## Calculated outward shift of the neighbours and maximum shift of a host atom for point defects in crystals that contain aluminium

The table below lists the outward shift of the neighbours and maximum shift of a host atom of 10 point defects in crystals that contain aluminium. I calculated all values with PBEsol in the unnamed code.

```
crystal        crystal structure                                                                 defect  mean outward shift of neighbours (Å)  max. shift of a host atom (Å)
Al2InAs2P                   P3m1                                     In-on-P antisite, cell of 54 atoms                                  0.19                          0.376
GaAlN2                        Cm  Ga vacancy, −1% biaxial strain in the (11-20) plane, cell of 31 atoms                                  0.12                          0.146
AlGa2InP4                    R3m                       Al-on-P antisite (site 3 of 8), cell of 48 atoms                                  0.07                          0.267
AlGaS3                       R3c                                           Ga vacancy, cell of 39 atoms                                  0.02                          0.192
Al6Cu5Rh                    Pmmm      Rh-on-Cu antisite (next to 8 Al, 5 Cu and 1 Rh), cell of 24 atoms                                  0.00                          0.038
Al4In4Sb5As3                 R3m                      In-on-Sb antisite (site 3 of 5), cell of 48 atoms                                  0.00                          0.057
AlCoNiCu                   I-4m2                                    Co-on-Al antisite, cell of 32 atoms                                 -0.03                          0.062
Al2NiRu                  Heusler                                           Ru vacancy, cell of 31 atoms                                 -0.07                          0.068
AlGa3InP5                    R3m                              P vacancy (site 3 of 5), cell of 39 atoms                                 -0.17                          0.473
Al4Ga2Sb3As2P                 Pm                             Sb vacancy (site 3 of 3), cell of 47 atoms                                 -0.50                          0.717
```

There is no obvious pattern connecting the outward shift of the neighbours with the maximum shift of a host atom in this set.